### Table of Grüneisen parameter, volume per atom and Poisson's ratio: crystals that contain ruthenium

The table collects calculated Grüneisen parameter, volume per atom and Poisson's ratio for 15 crystals that contain ruthenium. The method was PBEsol, and the program VASP.

| crystal | structure | Grüneisen parameter at 300 K | volume per atom (Å³) | Poisson's ratio |
|---|---|---|---|---|
| NbRuSb | half-Heusler | 1.625 | 19.12 | 0.331 |
| Ru2Si | P-62m | 2.015 | 13.25 | 0.322 |
| AlRu | P2_13 | 1.722 | 13.71 | 0.319 |
| TaRuW2 | F-43m | 2.014 | 15.58 | 0.317 |
| LuTiRu2 | Heusler | 1.841 | 15.84 | 0.316 |
| RuOsSi2 | P4/mmm | 2.248 | 12.52 | 0.310 |
| LuRu2Si2 | I4/mmm | 1.478 | 15.91 | 0.302 |
| IrRu | P-3m1 | 2.229 | 13.72 | 0.291 |
| Ti2BeRu | P4/mmm | 1.501 | 13.47 | 0.290 |
| ScTi3Ru4 | Im-3m | 1.737 | 14.51 | 0.289 |
| TiAlRhRu | P4mm | 1.780 | 13.72 | 0.289 |
| TiRu | CsCl type | 1.678 | 14.10 | 0.288 |
| Ti3RuOs2 | P-3m1 | 1.694 | 14.27 | 0.281 |
| TiRu2Si | P4/mmm | 1.959 | 13.08 | 0.277 |
| LaRu2As2 | I4/mmm | 2.291 | 18.28 | 0.272 |

The highest Poisson's ratio in the table belongs to NbRuSb, at 0.331, and the lowest to LaRu2As2, at 0.272. Ordering the crystals by Grüneisen parameter does not bring any evident order to their Poisson's ratio. The mean Poisson's ratio is 0.290 for the 7 crystals that contain titanium and 0.308 for the rest of the table.